### Computed band gaps for crystals of space group P-4m2

For 7 crystals of space group P-4m2, the band gaps were calculated with PBE+rVV10L in VASP 6.6.1 and are given in the table. The structures were not relaxed with the method used here but with PBEsol. The mean atomic mass is not a result of the calculations but follows from the formula.

```
crystal      mean atomic mass (u)  band gap (eV)
MgCdTe2                      98.0          1.493
Ba3Zr3Sn2C2                  94.7          0.000
AlBP2                        24.9          0.585
Hf3TiO8                      59.3          2.309
Al2SbP                       51.7          0.573
HfTi3O8                      37.5          2.093
Ti3GeO8                      28.7          2.058
```

The mean atomic mass and the band gap appear unrelated across these crystals. The 3 crystals that contain titanium have a mean band gap of 2.153 eV. The others have a mean band gap of 0.663 eV.